**Electron affinity, minimum direct gap, ionisation energy and surface energy across films with (111) faces**

I ran PBE calculations in Quantum ESPRESSO for 8 films with (111) faces, and the table collects their electron affinity, minimum direct gap, ionisation energy and surface energy.

| crystal | crystal structure | film | electron affinity (eV) | minimum direct gap (eV) | ionisation energy (eV) | surface energy (J/m²) |
|---|---|---|---|---|---|---|
| Rb2S(111) | antifluorite | 18.1 Å | 1.11 | 1.942 | 2.9 | 0.1 |
| Mg2Sn(111) | antifluorite | 15.7 Å | 3.19 | 0.792 | 3.3 | 0.4 |
| SrH2(111) | fluorite | 16.9 Å | 2.71 | 2.786 | 4.0 | 0.3 |
| MgTe2(111) | Pa-3 | 12.3 Å | 4.85 | 0.733 | 5.6 | 0.6 |
| Cs2SnI6(111) | Fm-3m | 7.0 Å | 5.07 | 0.704 | 5.8 | 0.0 |
| BaF2(111) | fluorite | 18.0 Å | 1.14 | 6.141 | 7.2 | 0.3 |
| SrF2(111) | fluorite | 6.8 Å | 1.40 | 6.369 | 7.7 | 0.3 |
| CaF2(111) | fluorite | 9.4 Å | 1.45 | 6.807 | 8.0 | 0.4 |

As a rule, the larger the electron affinity, the smaller the minimum direct gap, although the trend is not strict. CaF2(111) does not fit the trend. Compared with Rb2S(111), its electron affinity is larger (1.45 eV against 1.11 eV), while its minimum direct gap is larger (6.807 eV against 1.942 eV).